## Calculated minimum direct gap and formation energy for crystals of three elements

Here are 15 crystals of three elements. The columns show minimum direct gap and formation energy. These are calculated values. The method is r2SCAN, and the program is the unnamed code.

\begin{tabular}{lrrr}
\hline
crystal & structure & minimum direct gap (eV) & formation energy (eV/atom) \\
\hline
Na2PtC2 & P-3m1 & 0.5 & -0.18 \\
Ge3Sn3N8 & R3 & 1.0 & 0.13 \\
Zr3HfSe8 & I-42m & 1.1 & -1.28 \\
In2Se2S & Imm2 & 1.2 & -0.70 \\
Al3SbAs2 & Pm & 1.3 & -0.48 \\
B6Sb5P & P31m & 1.3 & 0.22 \\
Al2AsP & Cm & 2.1 & -0.69 \\
SrMg2As2 & P-3m1 & 2.2 & -1.17 \\
Be3HgO4 & I-42m & 2.3 & -2.03 \\
HfSn3O8 & Immm & 2.5 & -2.33 \\
AlAgS2 & I-42d & 2.5 & -0.93 \\
CaIn2O4 & spinel & 2.6 & -2.25 \\
MgGeN2 & Pna2\_1 & 3.3 & -0.73 \\
Mg3SeS2 & P3m1 & 3.4 & -1.59 \\
SrGeO3 & P6\_3mc & 4.2 & -2.35 \\
\hline
\end{tabular}

The formation energy and the minimum direct gap tend to move in opposite directions. A higher formation energy usually comes with a smaller minimum direct gap. An exception is Al2AsP compared with Zr3HfSe8. Its formation energy is higher: -0.69 eV/atom versus -1.28 eV/atom. Its minimum direct gap is larger: 2.1 eV versus 1.1 eV. The mean formation energy is -2.24 eV/atom for the 4 crystals that contain oxygen. It is -0.67 eV/atom for the remaining ones.